In the table that follows, 14 crystals that contain rhodium are listed together with their density of states near the Fermi level and Fermi velocity. These values were not measured but calculated, with PBE in FLEUR. Relaxation of the crystal structures had been carried out earlier, with PBEsol. Unlike the other columns, the mean atomic mass was not calculated but taken from the chemical formula.

| crystal | structure | mean atomic mass (u) | DOS within 0.2 eV of the Fermi level (states/eV per atom) | mean Fermi velocity (×10⁵ m/s) |
|---|---|---|---|---|
| LiGa2Rh | Heusler | 62 | 0.4 | 8.4 |
| Cu2Rh | I4/mmm | 77 | 1.0 | 3.3 |
| NiRh | R-3m | 81 | 1.7 | 3.2 |
| FeNiPdRh | Pmmm | 81 | 0.8 | 3.5 |
| CuRh | R-3m | 83 | 1.3 | 3.4 |
| CuRh | P3m1 | 83 | 1.0 | 3.4 |
| TiRh3 | Cu3Au type | 89 | 0.9 | 4.2 |
| NiRh2Ru | P3m1 | 91 | 1.4 | 3.1 |
| YRh | CsCl type | 96 | 0.5 | 4.9 |
| RhRu3 | P-6m2 | 102 | 0.8 | 5.4 |
| RhRu | C2/m | 102 | 1.1 | 5.1 |
| CdRh | NiAs type | 108 | 0.8 | 4.9 |
| TaCoRhRu | Pmmm | 111 | 0.9 | 3.9 |
| Hf2VRh | P4/mmm | 128 | 1.0 | 3.2 |

Crystals with a higher density of states near the Fermi level tended to have a lower Fermi velocity. An exception was found in RhRu and FeNiPdRh. Although the density of states near the Fermi level was higher for RhRu (1.1 states/eV per atom) than for FeNiPdRh (0.8 states/eV per atom), the Fermi velocity of RhRu was higher: 5.1 ×10⁵ m/s against 3.5 ×10⁵ m/s.